## Density of states near the Fermi level and work function for a set of films with (101) faces

For 8 films with (101) faces, the density of states near the Fermi level and work function were calculated with WC in GPAW 26.7.0 and collected in the table below. Relaxed structures were taken from prior PBE calculations.

| crystal | crystal structure | film | DOS within 0.2 eV of the Fermi level (states/eV per atom) | work function (eV) |
|---|---|---|---|---|
| Ti3H4Cl2(101) | – | 8 Å, Cl at the surface | 0.42 | 3.855 |
| FeNi(101) | – | 8 Å, Fe at the surface | 0.93 | 4.988 |
| CuO(101) | P4_2/mmc | 7.7 Å | 0.71 | 5.517 |
| Al2Cu(101) | I4/mcm | 5.7 Å | 0.33 | 4.480 |
| FeNi2Ru(101) | – | 8 Å, Ru at the surface | 1.21 | 5.283 |
| Ti3H4F2(101) | – | 8 Å, F at the surface | 0.56 | 4.296 |
| WSi2(101) | I4/mmm | 6.0 Å | 0.66 | 5.035 |
| PdPt(101) | P4/mmm | 11.4 Å | 2.05 | 5.540 |

The highest density of states near the Fermi level in the table belonged to PdPt(101) (2.05 states/eV per atom), the lowest to Al2Cu(101) (0.33 states/eV per atom). Where the density of states near the Fermi level was higher, the work function was mostly larger too. Ti3H4Cl2(101) and Al2Cu(101) did not fit this. The density of states near the Fermi level of Ti3H4Cl2(101) was higher (0.42 states/eV per atom against 0.33 states/eV per atom), but its work function, 3.855 eV, was smaller than the 4.480 eV of Al2Cu(101).